Crystals of space group P3m1: calculated mean nearest-neighbour distance and Debye temperature

The following table summarises the mean nearest-neighbour distance and Debye temperature of 11 crystals of space group P3m1, each calculated with SevenNet-0 as implemented in SevenNet 0.13.0.

\begin{tabular}{lrr}
\hline
crystal & mean nearest-neighbour distance (Å) & elastic Debye temperature (K) \\
\hline
AlGaInN3 & 1.9650 & 527 \\
AlIn2AsP2 & 2.4925 & 258 \\
BaSrPbF6 & 2.5634 & 277 \\
Ag2AuSn & 2.8922 & 94 \\
MnFeCo4Ni2 & 2.4458 & 431 \\
NbSiC2 & 1.9536 & 531 \\
ZrSi5C6 & 1.9068 & 657 \\
CaZn2O3 & 2.0357 & 313 \\
Zn6TeSe5 & 2.5007 & 225 \\
AlGa2P3 & 2.3827 & 349 \\
CdSiCS & 2.0898 & 430 \\
\hline
\end{tabular}

In most cases, a larger mean nearest-neighbour distance goes together with a lower Debye temperature. The trend does not hold for MnFeCo4Ni2 and CaZn2O3. Although MnFeCo4Ni2 has the larger mean nearest-neighbour distance of the two (2.4458 Å against 2.0357 Å), its Debye temperature is higher than that of CaZn2O3 (431 K against 313 K). The Debye temperature ranges from 94 K for Ag2AuSn to 657 K for ZrSi5C6. Averaged over the 3 crystals that contain silicon, the Debye temperature is 539 K. For the others, the mean is 309 K.